### Mean nearest-neighbour distance, static permittivity and shear modulus in a set of crystals of space group Pm

For 7 crystals of space group Pm, the mean nearest-neighbour distance, static permittivity and shear modulus were calculated with PBEsol, using the unnamed code, and the results are collected in the following table.

| crystal | mean nearest-neighbour distance (Å) | static relative permittivity | shear modulus (GPa) |
|---|---|---|---|
| ScBr2Cl | 2.59 | 6.79 | 6.63 |
| Ca4BrClF6 | 2.36 | 7.43 | 20.59 |
| Mg4TeS3 | 2.49 | 7.56 | 15.42 |
| Li4Cd2GeSnS8 | 2.35 | 7.98 | 15.45 |
| Mg2ZnCdTe4 | 2.71 | 9.50 | 13.70 |
| Ba4Cl3F5 | 2.68 | 11.11 | 8.30 |
| Zr2HfSi3N8 | 1.84 | 11.95 | 39.40 |

The mean nearest-neighbour distance is largest for Mg2ZnCdTe4, at 2.71 Å, and smallest for Zr2HfSi3N8, at 1.84 Å. The mean nearest-neighbour distance and the shear modulus tend to move in opposite directions: where the mean nearest-neighbour distance is larger, the shear modulus is usually lower. Compare Mg2ZnCdTe4 with ScBr2Cl. The mean nearest-neighbour distance is larger for Mg2ZnCdTe4 (2.71 Å, against 2.59 Å), while the shear modulus of Mg2ZnCdTe4 is higher (13.70 GPa, against 6.63 GPa).